## Grüneisen parameter, heat capacity at 300 K, linear thermal expansion coefficient at 300 K and refractive index in a set of crystals of space group Pm-3m that contain chlorine

This table collects PBEsol results for the Grüneisen parameter, heat capacity at 300 K, linear thermal expansion coefficient at 300 K and refractive index of 8 crystals of space group Pm-3m that contain chlorine. I performed the calculations with VASP.

```
crystal   Grüneisen parameter at 300 K  isobaric heat capacity at 300 K (J/(K·mol of atoms))  linear thermal expansion at 300 K (×10⁻⁶/K)  long-wavelength refractive index
K4H3Cl                             1.4                                                 22.22                                         39.0                             1.641
Li4BrCl3                           2.1                                                 25.11                                         45.9                             1.787
Na4BrCl3                           1.7                                                 25.41                                         38.5                             1.631
Na4Br3Cl                           1.7                                                 25.76                                         40.8                             1.687
Rb3KCl4                            1.7                                                 25.86                                         38.5                             1.546
K4Br3Cl                            1.7                                                 25.98                                         41.0                             1.598
Rb4Br3Cl                           1.7                                                 26.15                                         40.2                             1.593
K4ICl3                             1.9                                                 26.41                                         47.0                             1.584
```

I find the highest refractive index for Li4BrCl3 and the lowest for Rb3KCl4, at 1.787 and 1.546 respectively. As a rule, though not without exceptions, the crystals with a higher refractive index are those whose heat capacity at 300 K is lower. An exception: Rb4Br3Cl has a higher refractive index than Rb3KCl4 (1.593 against 1.546), yet its heat capacity at 300 K of 26.15 J/(K·mol of atoms) is higher than the 25.86 J/(K·mol of atoms) of Rb3KCl4. The mean refractive index is 1.592 for the 4 crystals that contain potassium and 1.675 for those that do not.